### Calculated effective hole mass and minimum direct gap for crystals of space group Pmn2_1

This brief covers 7 crystals of space group Pmn2_1. Their effective hole mass and minimum direct gap were calculated with MS2, run in VASP 6.6.1. All structures were relaxed with PBE before these calculations. The mean atomic mass is fixed by the formula and does not depend on the calculations.

```
crystal  mean atomic mass (u)  hole mass (mₑ)  minimum direct gap (eV)
TaNbO5                   50.6             2.3                      3.1
TaNbS5                   62.0             1.0                      1.1
TaNbSe5                  95.5             0.7                      0.8
SiGeO4                   27.5             1.3                      2.9
ZrGeO4                   38.0             1.8                      2.1
GeSnO4                   42.6             1.5                      1.0
TiGeO4                   30.7             1.7                      1.9
```

The effective hole mass and the minimum direct gap broadly move together: crystals with a larger effective hole mass generally have a larger minimum direct gap. For TiGeO4 and SiGeO4 the order is different: TiGeO4 has the larger effective hole mass (1.7 mₑ versus 1.3 mₑ), while its minimum direct gap (1.9 eV) is smaller than that of SiGeO4 (2.9 eV). The effective hole mass drops steadily down the group: TaNbO5 2.3 mₑ, TaNbS5 1.0 mₑ, TaNbSe5 0.7 mₑ. The effective hole mass of TaNbO5 is the largest in the table, at 2.3 mₑ, and that of TaNbSe5 the smallest, at 0.7 mₑ.